# Transverse speed of sound, elastic constant C44, elastic constant C12 and minimum direct gap computed for crystals of space group Fm-3m

Here are 12 crystals of space group Fm-3m. For each I give the transverse speed of sound, elastic constant C44, elastic constant C12 and minimum direct gap as I calculated them at the PBE level with GPAW.

```json
[
  {"crystal": "Sr2HfPbO6", "transverse speed of sound (km/s)": 3.1, "C44 (GPa)": 59, "C12 (GPa)": 74.13, "minimum direct gap (eV)": 2.42},
  {"crystal": "Cs2AgSbBr6", "transverse speed of sound (km/s)": 1.3, "C44 (GPa)": 7, "C12 (GPa)": 15.52, "minimum direct gap (eV)": 1.90},
  {"crystal": "Cs2NaLaCl6", "transverse speed of sound (km/s)": 1.6, "C44 (GPa)": 7, "C12 (GPa)": 9.05, "minimum direct gap (eV)": 4.73},
  {"crystal": "Li6CdCl8", "transverse speed of sound (km/s)": 2.5, "C44 (GPa)": 20, "C12 (GPa)": 20.74, "minimum direct gap (eV)": 4.20},
  {"crystal": "Cs2AlAgBr6", "transverse speed of sound (km/s)": 1.2, "C44 (GPa)": 10, "C12 (GPa)": 20.47, "minimum direct gap (eV)": 1.18},
  {"crystal": "Rb2PtBr6", "transverse speed of sound (km/s)": 1.1, "C44 (GPa)": 6, "C12 (GPa)": 7.24, "minimum direct gap (eV)": 1.26},
  {"crystal": "Ba2YNbO6", "transverse speed of sound (km/s)": 3.6, "C44 (GPa)": 68, "C12 (GPa)": 70.25, "minimum direct gap (eV)": 3.00},
  {"crystal": "K2NaYF6", "transverse speed of sound (km/s)": 2.5, "C44 (GPa)": 13, "C12 (GPa)": 17.93, "minimum direct gap (eV)": 6.32},
  {"crystal": "Rb2NaYF6", "transverse speed of sound (km/s)": 2.3, "C44 (GPa)": 17, "C12 (GPa)": 21.48, "minimum direct gap (eV)": 6.52},
  {"crystal": "Cs2NaYF6", "transverse speed of sound (km/s)": 2.0, "C44 (GPa)": 18, "C12 (GPa)": 21.79, "minimum direct gap (eV)": 6.92},
  {"crystal": "Na6CdCl8", "transverse speed of sound (km/s)": 2.2, "C44 (GPa)": 11, "C12 (GPa)": 11.38, "minimum direct gap (eV)": 4.12},
  {"crystal": "Sr2TiSnO6", "transverse speed of sound (km/s)": 4.1, "C44 (GPa)": 90, "C12 (GPa)": 90.92, "minimum direct gap (eV)": 3.09}
]
```

- Sr2TiSnO6 comes out on top in transverse speed of sound at 4.1 km/s, while Rb2PtBr6 sits at the bottom with 1.1 km/s.
- There is a loose tendency for crystals with a higher transverse speed of sound to have a higher elastic constant C44 too.
- I'd point out K2NaYF6 and Cs2NaYF6 as a counterexample. K2NaYF6 has a transverse speed of sound of 2.5 km/s and Cs2NaYF6 one of 2.0 km/s, while their elastic constants C44 are 13 GPa and 18 GPa, so the elastic constant C44 of K2NaYF6 is lower.
- The 3 crystals that contain oxygen have a mean transverse speed of sound of 3.6 km/s. For the others it is 1.9 km/s.
- In K2NaYF6 2.5 km/s, Rb2NaYF6 2.3 km/s, Cs2NaYF6 2.0 km/s, each step down the group gives a smaller value of transverse speed of sound.

I should add that these calculations say nothing about whether every one of these crystals can be made. Some are known only on paper.